## A table of effective electron mass, Poisson's ratio and effective hole mass for crystals that contain barium

What the table holds is the effective electron mass, Poisson's ratio and effective hole mass of 11 crystals that contain barium, and every value comes from an LDA calculation run in VASP. Here the calculations say nothing about whether each crystal can be made. Some of them exist only on paper.

```
crystal,electron mass (mₑ),Poisson's ratio,hole mass (mₑ)
BaSr2Al3Si3H3 (R3),0.25,0.194,0.535
BaTe (rock salt),0.34,0.270,0.353
BaCaLi2H6 (Fm-3m),0.40,0.114,0.280
BaSrZr2O6 (Fm-3m),0.46,0.256,1.177
BaLiTeF (P4/nmm),0.48,0.262,0.604
Ba2ZrTiO6 (Fm-3m),0.56,0.247,1.112
BaCaCl2F2 (P4mm),0.56,0.315,1.361
BaSrTiSnO6 (Pmm2),0.61,0.251,1.043
Ba4I5Cl3 (Pm),0.64,0.320,0.923
Ba6Na2BiSbO12 (R-3),0.65,0.294,2.187
BaCaPt3O8 (R3m),1.91,0.367,2.622
```

On the whole, Poisson's ratio and effective electron mass go up together, in the sense that crystals whose Poisson's ratio is higher mostly have a larger effective electron mass. One exception is BaTe against Ba2ZrTiO6: BaTe has the higher Poisson's ratio (0.270 against 0.247), yet its effective electron mass is smaller, 0.34 mₑ against 0.56 mₑ. Next, BaLiTeF and BaSrTiSnO6 give us one more exception. Even though BaLiTeF has the higher Poisson's ratio (0.262, compared with 0.251 for BaSrTiSnO6), the effective electron mass of BaLiTeF is smaller, at 0.48 mₑ against 0.61 mₑ. Nothing in the table has a Poisson's ratio above that of BaCaPt3O8, 0.367, or below that of BaCaLi2H6, 0.114.